Computed lattice parameter a and density of crystals with the cubic perovskite structure

Using GPAW with PBEsol+D3, we calculated the lattice parameter a and density of 9 crystals with the cubic perovskite structure. Here are the numbers. We list the mean atomic mass for reference. It is taken from the formula rather than computed.

| crystal | mean atomic mass (u) | a (Å) | density (g/cm³) |
|---|---|---|---|
| KAlO3 | 22.8 | 3.800 | 3.45 |
| SrFeO3 | 38.3 | 3.780 | 5.89 |
| SrNbO3 | 45.7 | 4.001 | 5.92 |
| PbZrO3 | 69.3 | 4.124 | 8.20 |
| BaTaO3 | 73.3 | 4.065 | 9.06 |
| BaPbO3 | 78.5 | 4.263 | 8.42 |
| HfPbO3 | 86.7 | 4.112 | 10.36 |
| CsPbBr3 | 116.0 | 5.803 | 4.93 |
| CsSnI3 | 126.5 | 6.073 | 4.69 |

Of all the crystals listed, CsSnI3 has the largest lattice parameter a at 6.073 Å, while SrFeO3 has the smallest at 3.780 Å. As a rule of thumb for this table, the higher the mean atomic mass, the larger the lattice parameter a, although the trend is not strict. For SrFeO3 against KAlO3 it works the other way: the higher mean atomic mass belongs to SrFeO3 (38.3 u against 22.8 u), but the lattice parameter a of SrFeO3 is smaller (3.780 Å against 3.800 Å).